# Table of point defects in crystals that contain silicon with their computed change in volume per atom and distance to the site's neighbours

The table below lists 8 point defects in crystals that contain silicon with their change in volume per atom and distance to the site's neighbours. All of these values come from PBEsol calculations run in VASP.

| crystal | crystal structure | defect | change in volume (%) | mean distance to neighbours (Å) |
|---|---|---|---|---|
| MgSiN2 | Pna2_1 | 25% Al | 2.9 | 1.8724 |
| Mn2SiS4 | Pnma | Al-doped, cell of 28 atoms | −2.0 | 2.4399 |
| Si15Ge | Amm2 | In-doped, cell of 32 atoms | 1.7 | 2.5263 |
| ZnCu2SiTe4 | I-42m | Bi-doped, cell of 32 atoms | 0.5 | 2.6355 |
| Si4Ge | Imm2 | Bi-doped, cell of 30 atoms | 1.9 | 2.6595 |
| Si4Sn | C2/m | 16.7% Bi | 0.4 | 2.6859 |
| Si3Sn | R3m | 8.33% Bi | 4.8 | 2.7082 |
| SrSi2 | I4_1/amd | Ca-doped, cell of 30 atoms | −0.9 | 3.2235 |

The distance to the site's neighbours spans from 1.8724 Å for MgSiN2 with 25% Al up to 3.2235 Å for Ca-doped SrSi2. In this table there is no clear connection between the distance to the site's neighbours and the change in volume per atom. Si4Sn with 16.7% Bi and Si3Sn with 8.33% Bi have nearly the same distance to the site's neighbours, 2.6859 Å and 2.7082 Å, but their change in volume per atom differs clearly: 0.4 % against 4.8 %.